For 11 magnesium vacancies in crystals that contain sulfur, the maximum shift of a host atom, outward shift of the neighbours and defect formation energy were calculated with PBE using VASP, and the results are given below.

| crystal | crystal structure | defect | max. shift of a host atom (Å) | mean outward shift of neighbours (Å) | defect formation energy (eV) |
|---|---|---|---|---|---|
| MgZnSeS | P3m1 | Mg vacancy (next to 1 S and 3 Se), cell of 47 atoms | 0.22 | -0.2 | 4.82 |
| MgHgS2 | R3m | Mg vacancy, cell of 27 atoms | 0.15 | 0.0 | 5.39 |
| MgZn2SeS2 | P3m1 | Mg vacancy, cell of 23 atoms | 0.10 | -0.1 | 5.22 |
| Mg4ZnS5 | C2/m | Mg vacancy (site 1 of 2), cell of 29 atoms | 0.13 | 0.1 | 4.98 |
| Mg3Cd3SeS5 | P3m1 | Mg vacancy (next to 1 S and 3 Se), cell of 35 atoms | 0.08 | 0.0 | 5.22 |
| MgCdS2 | P3m1 | Mg vacancy, cell of 35 atoms | 0.15 | 0.1 | 5.85 |
| Mg2Cd4Se3S3 | P-3m1 | Mg vacancy, cell of 35 atoms | 0.23 | 0.2 | 3.91 |
| Mg2ZnS3 | Immm | Mg vacancy, cell of 29 atoms | 0.25 | 0.1 | 4.75 |
| MgMnS2 | Cm | Mg vacancy, cell of 31 atoms | 1.05 | 0.1 | 2.61 |
| Mg4Te3S | P-4m2 | Mg vacancy (next to 4 Te), +0.75% biaxial strain in the (001) plane, cell of 31 atoms | 0.87 | 0.3 | 3.28 |
| MgSn2Se2S | P-3m1 | Mg vacancy, cell of 23 atoms | 0.29 | 0.2 | 2.18 |

At the upper end of the range of defect formation energy lies the Mg vacancy in MgCdS2 with 5.85 eV. At the lower end lies the Mg vacancy in MgSn2Se2S with 2.18 eV. For most crystals in the table, a higher defect formation energy is accompanied by a smaller maximum shift of a host atom. Against this tendency, the maximum shift of a host atom of the Mg vacancy in MgCdS2 (0.15 Å) is larger than that of the Mg vacancy in MgZn2SeS2 (0.10 Å), even though the defect formation energy of the Mg vacancy in MgCdS2 (5.85 eV) is higher than that of the Mg vacancy in MgZn2SeS2 (5.22 eV). Neutral defects are considered, with energies referenced to the pure elements for the atoms exchanged.